Calculated work function, surface energy and density of states near the Fermi level for films with (110) faces

This table holds work function, surface energy and density of states near the Fermi level of 8 films with (110) faces. Each value is a PBEsol result from GPAW.

| crystal | crystal structure | film | work function (eV) | surface energy (J/m²) | DOS within 0.2 eV of the Fermi level (states/eV per atom) |
|---|---|---|---|---|---|
| BeOs2Si(110) | Heusler | 4.1 Å | 5.2 | 3.03 | 1.15 |
| CuAu3(110) | P4/mmm | 6.1 Å | 5.1 | 1.29 | 0.36 |
| InAs(110) | rock salt | 12.0 Å | 4.7 | 0.64 | 0.55 |
| Nb(110) | bcc | 9.2 Å | 4.6 | 2.31 | 1.27 |
| NiCuSi(110) | half-Heusler | 3.8 Å | 4.6 | 1.58 | 0.68 |
| FeCu(110) | P4/mmm | 8.7 Å | 4.6 | 2.17 | 0.91 |
| WMo6(110) | C2/m | 12.9 Å | 4.4 | 3.39 | 0.78 |
| Zr2CO(110) | P4/mmm | 4.6 Å | 2.6 | 1.71 | 0.43 |

The density of states near the Fermi level ranges from 0.36 states/eV per atom for CuAu3(110) to 1.27 states/eV per atom for Nb(110). Mostly, the surface energy is higher in crystals whose density of states near the Fermi level is higher. Against the trend, Nb(110) has a higher density of states near the Fermi level than WMo6(110), 1.27 states/eV per atom against 0.78 states/eV per atom, and a surface energy that is lower, 2.31 J/m² against 3.39 J/m².